Longitudinal speed of sound, shear modulus and bulk modulus across crystals of space group P3m1

This covers 17 crystals of space group P3m1. For each one the table gives longitudinal speed of sound, shear modulus and bulk modulus, calculated with PET-OMat-S in UPET.

\begin{tabular}{lrrr}
\hline
crystal & longitudinal speed of sound (km/s) & shear modulus (GPa) & bulk modulus (GPa) \\
\hline
TaW2CN2 & 6.3 & 193 & 350.0 \\
TiCo8Mo3 & 5.9 & 99 & 188.7 \\
TiCrWN3 & 6.5 & 92 & 273.9 \\
FeNiPt & 4.8 & 84 & 194.1 \\
Co10NiAg & 5.5 & 76 & 171.6 \\
FeCoRuGe & 5.6 & 72 & 195.3 \\
AlCuPt & 4.3 & 48 & 143.7 \\
AlGaInP3 & 5.8 & 40 & 70.1 \\
GaNiCu & 4.6 & 38 & 128.8 \\
Be3HgSeS3 & 5.1 & 37 & 71.5 \\
AlIn2P2N & 5.3 & 36 & 77.2 \\
GaIn2As3 & 4.1 & 27 & 51.5 \\
Co2IN & 3.7 & 25 & 65.3 \\
Zn2TeSe & 3.8 & 23 & 46.7 \\
Mg2Cd4Se3S3 & 4.1 & 16 & 48.8 \\
Cd3HgTe2Se2 & 3.1 & 14 & 38.0 \\
CuAg2Sn & 3.2 & 10 & 75.5 \\
\hline
\end{tabular}

There is a rough trend. A higher shear modulus mostly comes with a higher longitudinal speed of sound. FeNiPt and AlGaInP3 go against this. FeNiPt has the higher shear modulus of the two (84 GPa against 40 GPa), but its longitudinal speed of sound is lower: 4.8 km/s against 5.8 km/s. I split the table. The 4 crystals that contain selenium average 22 GPa in shear modulus. The remaining ones average 65 GPa.